For 15 films with (100) faces that contain oxygen, the mean nearest-neighbour distance and surface energy were calculated with SevenNet-0 using SevenNet, and the results are collected in the table below.

```
crystal	crystal structure	film	mean nearest-neighbour distance (Å)	surface energy (J/m²)
SnSiO4(100)	P-42_1m	8.9 Å	1.77	0.7
Al2O3(100)	C2/m	17.4 Å	1.80	0.6
HfTiO4(100)	Pmn2_1	3.9 Å	1.85	0.5
TiIrO4(100)	Cmmm	6.4 Å	1.91	0.6
ZrTiO4(100)	C2/m	18.2 Å	1.93	0.8
TaRuO4(100)	Cmmm	9.6 Å	1.93	1.3
SrTiO3(100)	I4/mcm	5.6 Å	1.98	0.7
ZnSnO3(100)	C2/m	6.3 Å	1.98	0.5
SrCu2O3(100)	Pmmn	4.0 Å	1.98	0.8
ZrO2(100)	P4_2/nmc	9.0 Å	2.09	1.2
SrNb2PbO6(100)	I-42m	8.6 Å	2.10	0.7
BaSrZr2O6(100)	I-42m	11.6 Å	2.17	1.0
Bi2SO2(100)	I4/mmm	3.8 Å	2.29	0.3
Ca4Bi2O(100)	I4/mmm	11.7 Å	2.71	0.5
Sr4As2O(100)	I4/mmm	12.0 Å	2.76	0.5
```

At 2.76 Å, the mean nearest-neighbour distance of Sr4As2O(100) exceeds that of every other entry, and at 1.77 Å, the mean nearest-neighbour distance of SnSiO4(100) is below all the rest. There is no evident trend linking the surface energy to the mean nearest-neighbour distance across these entries. A near match in mean nearest-neighbour distance, 1.91 Å for TiIrO4(100) and 1.93 Å for TaRuO4(100), does not carry over to the surface energy, which is 0.6 J/m² and 1.3 J/m² respectively.